# Change in volume per atom, maximum gap near the Fermi level, distance to the site's neighbours and maximum atomic spin moment across niobium-doped crystals

This table holds change in volume per atom, maximum gap near the Fermi level, distance to the site's neighbours and maximum atomic spin moment for 10 niobium-doped crystals, all calculated in VASP at the PBEsol level.

| crystal | crystal structure | defect | change in volume (%) | max. gap near the Fermi level (eV) | mean distance to neighbours (Å) | max. spin moment of an atom (μB) |
|---|---|---|---|---|---|---|
| TiSiC2 | P3m1 | Nb-doped, cell of 36 atoms | 0.6 | 0.623 | 2.023 | 0.1 |
| Li2ZrTeO6 | R3 | Nb-doped, cell of 40 atoms | 0.5 | 2.906 | 1.981 | 0.1 |
| K3Mo2IO7 | P6_3/mmc | Nb-doped, cell of 26 atoms | 0.8 | 2.045 | 1.863 | 0.3 |
| ZnSnP2 | I-42d | Nb-doped, cell of 32 atoms | -0.6 | 0.361 | 2.411 | 0.5 |
| HfO2 | I4_1/amd | Nb-doped, −0.5% biaxial strain in the (001) plane, cell of 30 atoms | -0.5 | 3.733 | 2.039 | 0.6 |
| ZrO2 | P4_2/nmc | Nb-doped, cell of 24 atoms | -0.8 | 3.428 | 1.999 | 0.7 |
| Zr3HfO8 | I-42m | Nb-doped, cell of 48 atoms | -0.4 | 3.414 | 2.001 | 0.7 |
| SnSiO4 | P-42_1m | Nb-doped, cell of 24 atoms | -0.4 | 1.828 | 2.028 | 0.7 |
| MnWO4 | P2/c | Nb-doped, cell of 24 atoms | -1.7 | 0.285 | 2.015 | 4.2 |
| ZrMnF6 | Fm-3m | Nb-doped, cell of 32 atoms | -0.7 | 1.714 | 1.984 | 4.6 |

Maximum gap near the Fermi level ranges from 0.285 eV for Nb-doped MnWO4 to 3.733 eV for Nb-doped HfO2. No clear link between distance to the site's neighbours and maximum gap near the Fermi level appears in these data.